## Crystals of two elements: formation energy and refractive index at 589 nm

This table contains calculated values of the formation energy and refractive index at 589 nm for 8 crystals of two elements. The calculations were made with r2SCAN+D3(BJ) in VASP.

```json
[
  {"crystal": "TaS2 (R-3m)", "formation energy (eV/atom)": -1.241, "refractive index at 589 nm": 1.7},
  {"crystal": "TiSe5 (Cmcm)", "formation energy (eV/atom)": -0.644, "refractive index at 589 nm": 2.5},
  {"crystal": "TiS2 (P6_3/mmc)", "formation energy (eV/atom)": -1.407, "refractive index at 589 nm": 2.9},
  {"crystal": "RuO4 (C2/c)", "formation energy (eV/atom)": -0.710, "refractive index at 589 nm": 2.9},
  {"crystal": "HfS2 (P6_3/mmc)", "formation energy (eV/atom)": -1.650, "refractive index at 589 nm": 3.3},
  {"crystal": "SiSe2 (CdI2 type)", "formation energy (eV/atom)": -0.394, "refractive index at 589 nm": 3.4},
  {"crystal": "ZrS2 (CdI2 type)", "formation energy (eV/atom)": -1.868, "refractive index at 589 nm": 4.1},
  {"crystal": "MoSe2 (P6_3/mmc)", "formation energy (eV/atom)": -0.752, "refractive index at 589 nm": 4.8}
]
```

The refractive index at 589 nm ranges from 1.7 for TaS2 to 4.8 for MoSe2. Sorting by the formation energy does not bring the refractive index at 589 nm into any recognisable order.